Computed estimated Vickers hardness, density and minimum optical phonon frequency, crystals that contain aluminium

Below are 6 crystals that contain aluminium with their estimated Vickers hardness, density and minimum optical phonon frequency, all calculated with PET-MAD-S 1.6 using UPET.

```
crystal            estimated Vickers hardness (GPa)  density (g/cm³)  min. optical phonon at Γ (cm⁻¹)
Al4AsP3 (P-43m)                                6.81            2.714                           125.76
Al5SbAs2P2 (Imm2)                              5.94            3.364                            65.61
Al2SbAs (Pmn2_1)                               5.05            3.992                            62.29
Al5InAs3P3 (Cm)                                6.03            3.486                            52.24
Al2Ga2SbAs3 (R3m)                              5.59            4.608                            48.51
AlIn2SbP2 (I-4m2)                              4.33            4.599                            47.40
```

Al2Ga2SbAs3 has the highest density in the table, 4.608 g/cm³. Al4AsP3 has the lowest density, 2.714 g/cm³. Crystals with a higher minimum optical phonon frequency mostly have a lower density. An exception: Al2SbAs has a higher minimum optical phonon frequency than Al5InAs3P3 (62.29 cm⁻¹ against 52.24 cm⁻¹), and still its density of 3.992 g/cm³ is higher than that of Al5InAs3P3, 3.486 g/cm³.